Table 1 lists the volume per atom and formation energy of 8 crystals that contain antimony. I calculated all values with PET-OMAD-S in UPET.

```json
[
  {"crystal": "Li2YSbSe4 (P2/m)", "volume per atom (Å³)": 22.4, "formation energy (eV/atom)": -1.18},
  {"crystal": "BaSbCl (Cc)", "volume per atom (Å³)": 35.9, "formation energy (eV/atom)": -1.07},
  {"crystal": "Li4Ag2BiSb (P-4m2)", "volume per atom (Å³)": 18.3, "formation energy (eV/atom)": -0.42},
  {"crystal": "Al3Ga3Sb4As2 (Cm)", "volume per atom (Å³)": 26.8, "formation energy (eV/atom)": -0.17},
  {"crystal": "Sb2Se (I4_1/amd)", "volume per atom (Å³)": 27.9, "formation energy (eV/atom)": -0.07},
  {"crystal": "Al2Ga3Sb4N (Imm2)", "volume per atom (Å³)": 24.0, "formation energy (eV/atom)": -0.03},
  {"crystal": "Ag3Sb (Pmm2)", "volume per atom (Å³)": 18.9, "formation energy (eV/atom)": 0.08},
  {"crystal": "MgSiSb2 (R3m)", "volume per atom (Å³)": 30.2, "formation energy (eV/atom)": 0.10}
]
```

I find the highest formation energy for MgSiSb2 (0.10 eV/atom) and the lowest formation energy for Li2YSbSe4 (-1.18 eV/atom). Knowing the formation energy of a crystal here gives no clear indication of its volume per atom.